The table lists distance to the site's neighbours and maximum gap near the Fermi level for 12 point defects in crystals that contain selenium. All values were calculated with PBE+D3(BJ) in VASP.

| crystal | crystal structure | defect | mean distance to neighbours (Å) | max. gap near the Fermi level (eV) |
|---|---|---|---|---|
| W3MoSe8 | Pmm2 | 12.5% Br | 2.651 | 0.33 |
| HfSe2 | CdI2 type | N-doped, cell of 27 atoms | 2.041 | 0.45 |
| GaInSe2 | R3m | Si-doped, cell of 28 atoms | 2.436 | 0.22 |
| WMo2Se3S3 | Cm | 11.1% P | 2.432 | 0.61 |
| GaInTeSe | R3m | As-doped, cell of 28 atoms | 2.450 | 0.28 |
| Mo2Se3S | P3m1 | P-doped, cell of 24 atoms | 2.415 | 0.22 |
| Ga4TeSe2S | P3m1 | P-doped, cell of 32 atoms | 2.320 | 0.34 |
| WMo3Se4S4 | P3m1 | 25% As | 2.573 | 0.21 |
| Sn2SeS3 | P3m1 | 8.33% I | 3.024 | 0.48 |
| MoSeS | P-6m2 | As-doped, cell of 36 atoms | 2.538 | 0.26 |
| WMo3SeS7 | P3m1 | I-doped, cell of 48 atoms | 2.772 | 0.48 |
| W2SeS3 | Pmm2 | 12.5% Sb | 2.546 | 0.34 |

Distance to the site's neighbours and maximum gap near the Fermi level show no clear relation in this table.